Listed below are 8 crystals of the CsCl type with their density, Fermi velocity and lattice parameter a. All values were calculated with PBE+D3(BJ), using CP2K.

```
crystal  density (g/cm³)  mean Fermi velocity (×10⁵ m/s)   a (Å)
ZnAg                 9.4                            14.3  3.1286
ZnAu                14.1                            14.5  3.1398
MgAg                 6.2                            13.5  3.2882
CdAu                13.9                            15.0  3.3345
LiMg                 1.4                            10.4  3.3703
LiPb                 8.2                            14.7  3.5251
CaTl                 7.2                             9.3  3.8333
LaMg                 4.4                             3.7  3.9413
```

The lowest Fermi velocity is that of LaMg, 3.7 ×10⁵ m/s. The highest is that of CdAu, 15.0 ×10⁵ m/s. As a rule, though with exceptions, a crystal with a higher density here also has a higher Fermi velocity. ZnAg and LiPb are an exception. The density of ZnAg, 9.4 g/cm³, exceeds that of LiPb, 8.2 g/cm³, yet the Fermi velocity of ZnAg is lower: 14.3 ×10⁵ m/s against 14.7 ×10⁵ m/s. The 3 crystals that contain magnesium have a mean Fermi velocity of 9.2 ×10⁵ m/s. The others average 13.6 ×10⁵ m/s.